Listed here are maximum atomic spin moment and gap between filled and empty levels for 10 point defects in crystals that contain indium. They were obtained from calculations with the unnamed code at the HSE06 level.

\begin{tabular}{lrrrr}
\hline
crystal & crystal structure & defect & max. spin moment of an atom (μB) & gap between filled and empty levels (eV) \\
\hline
In2O3 & R-3c & 25\% Cu & 1.1 & 2.260 \\
CrIn2TeO8 & Cmmm & N-doped, cell of 24 atoms & 1.9 & 2.228 \\
InBiO3 & R3c & Ge-doped, cell of 40 atoms & 0.2 & 2.022 \\
Mg2InPN4 & Pmn2\_1 & Hg-doped, cell of 64 atoms & 0.4 & 1.027 \\
InP & zinc blende & far pair of Fe dopants, cell of 32 atoms & 3.8 & 0.934 \\
InCuSe2 & I-42d & 25\% Ni & 1.0 & 0.584 \\
CuInS2 & I-42d & Cr-doped, cell of 40 atoms & 4.0 & 0.523 \\
InN & wurtzite & 6.25\% Mn & 3.6 & 0.489 \\
NbInO4 & P2/c & Zn-doped, cell of 24 atoms & 0.4 & 0.312 \\
InAs & zinc blende & 12.5\% Nb & 1.4 & 0.200 \\
\hline
\end{tabular}

No clear dependence of the maximum atomic spin moment on the gap between filled and empty levels can be read from the table. Of the crystals listed, Cr-doped CuInS2 has the largest maximum atomic spin moment, at 4.0 μB, and Ge-doped InBiO3 the smallest, at 0.2 μB.